**The maximum atomic spin moment, gap between filled and empty levels and change in volume per atom of point defects in crystals that contain oxygen**

Here are 7 point defects in crystals that contain oxygen, each with its maximum atomic spin moment, gap between filled and empty levels and change in volume per atom as calculated using PBEsol in the unnamed code.

| crystal | crystal structure | defect | max. spin moment of an atom (μB) | gap between filled and empty levels (eV) | change in volume (%) |
|---|---|---|---|---|---|
| MgSiO3 | R-3 | Sb-doped, cell of 40 atoms | 0.14 | 0.214 | 4.40 |
| SiO2 | P3_221 | Yb-doped, cell of 27 atoms | 0.96 | 0.000 | 8.59 |
| BaTiO3 | Amm2 | Er-doped, cell of 40 atoms | 3.12 | 0.045 | 2.97 |
| WO3 | P4/ncc | 12.5% Er | 3.12 | 0.000 | 5.11 |
| BiFeO3 | R3c | K-doped, cell of 40 atoms | 3.35 | 0.101 | −1.53 |
| SrTiO3 | I4/mcm | Gd-doped, cell of 40 atoms | 6.49 | 0.000 | 3.89 |
| GdBi2ClO4 | P4/mmm | 12.5% Sn, −3% biaxial strain in the (001) plane | 6.80 | 0.349 | −0.57 |

Where the change in volume per atom is larger, the maximum atomic spin moment is usually smaller. The comparison of Yb-doped SiO2 with Sb-doped MgSiO3 goes against the trend. With 8.59 % to 4.40 %, Yb-doped SiO2 has the larger change in volume per atom, but with 0.96 μB to 0.14 μB, its maximum atomic spin moment is the larger of the two.